## Values of elastic constant C13 and transverse speed of sound for crystals of four elements

Calculated elastic constant C13 and transverse speed of sound are given here for 6 crystals of four elements. The method is r2SCAN, and the program is the unnamed code. No calculation enters the mean atomic mass. It is fixed by the composition.

```
crystal            mean atomic mass (u)  C13 (GPa)  transverse speed of sound (km/s)
ZnAg2SnS4 (I-42m)                    66         54                             1.938
Cd2BiSbO6 (R3)                       65         80                             2.332
AlInSbAs (P3m1)                      85         27                             2.478
Cu2ZnSnS4 (I-42m)                    55         64                             2.631
AlInAsP (P3m1)                       62         36                             2.971
Zn2GaPN4 (I-4)                       36        160                             4.419
```

At 160 GPa, Zn2GaPN4 has the highest elastic constant C13 in the table. At the other end stands AlInSbAs, with 27 GPa. Crystals with a higher elastic constant C13 mostly have a lower mean atomic mass. The rule has exceptions. The tendency fails for ZnAg2SnS4 and AlInAsP. The elastic constant C13 is 54 GPa for ZnAg2SnS4 and 36 GPa for AlInAsP. The mean atomic mass is 66 u for ZnAg2SnS4 and 62 u for AlInAsP, so that of ZnAg2SnS4 is higher. Averaged over the 3 crystals that contain zinc, the elastic constant C13 is 93 GPa. Averaged over the others, it is 48 GPa.